### Comparing crystals of two elements by density of states near the Fermi level and Fermi velocity

In this example, FLEUR MaX-R8.1 and PBEsol were used to calculate the density of states near the Fermi level and Fermi velocity for 11 crystals of two elements, and the results are collected in the table below. Unlike the other columns, the mean atomic mass comes from the formula alone, not from the calculations.

| crystal | mean atomic mass (u) | DOS within 0.2 eV of the Fermi level (states/eV per atom) | mean Fermi velocity (×10⁵ m/s) |
|---|---|---|---|
| SrSi2 (R-3m) | 47.9 | 0.22 | 4.44 |
| MgAl (R-3m) | 25.6 | 0.42 | 11.58 |
| ZrS (P4/nmm) | 61.6 | 0.59 | 5.66 |
| Si2Sn (antifluorite) | 58.3 | 0.59 | 10.89 |
| ScSe (NiAs type) | 62.0 | 0.69 | 3.36 |
| FeNi (C2/m) | 57.3 | 0.86 | 3.02 |
| TiMo (Cmmm) | 71.9 | 1.14 | 4.63 |
| CoCl3 (ReO3 type) | 41.3 | 1.51 | 2.33 |
| SrLa (R-3m) | 113.3 | 1.70 | 2.53 |
| V2Co (antifluorite) | 53.6 | 1.71 | 2.33 |
| CoBr3 (ReO3 type) | 74.7 | 1.82 | 2.23 |

One trend stands out: when the Fermi velocity is higher, the density of states near the Fermi level is in most cases lower. Exceptions do occur, such as Si2Sn compared with SrSi2. With 10.89 ×10⁵ m/s against 4.44 ×10⁵ m/s, Si2Sn has the higher Fermi velocity, but its density of states near the Fermi level (0.59 states/eV per atom) is higher than that of SrSi2 (0.22 states/eV per atom). Among these crystals, CoBr3 has the highest density of states near the Fermi level (1.82 states/eV per atom). The lowest value, 0.22 states/eV per atom, is found for SrSi2.